# Results for point defects in crystals that contain oxygen: gap between filled and empty levels and maximum atomic spin moment

For 12 point defects in crystals that contain oxygen, we calculated the gap between filled and empty levels and maximum atomic spin moment with PBEsol, using SIESTA 5.4.2. The results are collected in the table. Before these calculations, the structures had been relaxed with another method, r2SCAN.

```
crystal    crystal structure                                      defect  gap between filled and empty levels (eV)  max. spin moment of an atom (μB)
Na14Mn2O9                P-3  Na vacancy (site 1 of 3), cell of 24 atoms                                      0.00                               4.3
AlAgO2                  R-3m                  Mg-doped, cell of 28 atoms                                      0.00                               0.1
LaGaO3                  R-3c                                     16.7% P                                      0.00                               0.6
ZnO                 wurtzite                  Pd-doped, cell of 36 atoms                                      0.00                               1.2
Ag2O3                   Fdd2                  Pd-doped, cell of 30 atoms                                      0.02                               0.4
LaY2Sc3O9                 Cm                  Ca-doped, cell of 30 atoms                                      0.05                               0.4
MoPbO4                I4_1/a                 O vacancy, cell of 23 atoms                                      0.08                               1.4
NbAlO4                  C2/m                                    16.7% Sn                                      0.20                               0.7
Ge2SnO6                   C2                  Bi-doped, cell of 36 atoms                                      0.33                               0.2
TiGeO4                  Cmmm                                       25% N                                      0.41                               0.7
YTaO4                   P2/c                                     6.25% N                                      0.47                               0.6
BaWO4                 I4_1/a                  Cl-doped, cell of 24 atoms                                      0.76                               0.7
```

With 4.3 μB, the maximum atomic spin moment of the Na vacancy in Na14Mn2O9 is the largest in this table. The maximum atomic spin moment of Mg-doped AlAgO2, 0.1 μB, is the smallest. If you sort the crystals by gap between filled and empty levels, the maximum atomic spin moment column shows no clear pattern.